Using GPAW 26.7.0 and PBEsol, we determined the maximum shift of a host atom and gap between filled and empty levels of 13 point defects in crystals that contain sulfur. The table summarizes these results.

```
crystal	crystal structure	defect	max. shift of a host atom (Å)	gap between filled and empty levels (eV)
WMo2S6	–	W vacancy, sheet, cell of 35 atoms	0.048	0.111
MgZnS2	P-4m2	He interstitial, +1.5% biaxial strain in the (001) plane, cell of 33 atoms	0.068	2.477
SeS	C2	S-on-Se antisite (site 1 of 2), cell of 24 atoms	0.075	0.902
Zn2SeS	R3m	S-on-Se antisite, cell of 28 atoms	0.089	1.494
SnBiSbS4	–	Bi-on-Sb antisite, sheet, cell of 28 atoms	0.118	0.557
SnSeS	–	Se-on-Sn antisite, sheet, cell of 36 atoms	0.122	1.094
FePS3	–	P-on-Fe antisite, sheet, cell of 30 atoms	0.175	0.000
FeS2	Pnnm	Fe interstitial, cell of 25 atoms	0.234	0.000
PbS	rock salt	S-on-Pb antisite, cell of 32 atoms	0.294	0.000
TiSeS	–	Se vacancy, sheet, cell of 35 atoms	0.335	0.000
Al2SeS	–	Al-on-Se antisite, sheet, cell of 36 atoms	0.440	0.000
GeSn2Se4S2	–	Sn-on-Se antisite (site 3 of 4), sheet, cell of 27 atoms	0.601	0.042
Ge2TeS	R3m	Ge interstitial, cell of 29 atoms	0.863	0.000
```

The extremes of the maximum shift of a host atom were 0.863 Å for the Ge interstitial in Ge2TeS and 0.048 Å for the W vacancy in WMo2S6. The data showed a general tendency for the gap between filled and empty levels to be smaller where the maximum shift of a host atom was larger. Against this tendency, the maximum shift of a host atom of the Sn-on-Se antisite in GeSn2Se4S2 (0.601 Å) exceeded that of the P-on-Fe antisite in FePS3 (0.175 Å), while the gap between filled and empty levels of the Sn-on-Se antisite in GeSn2Se4S2, at 0.042 eV, was larger than that of the P-on-Fe antisite in FePS3, at 0.000 eV.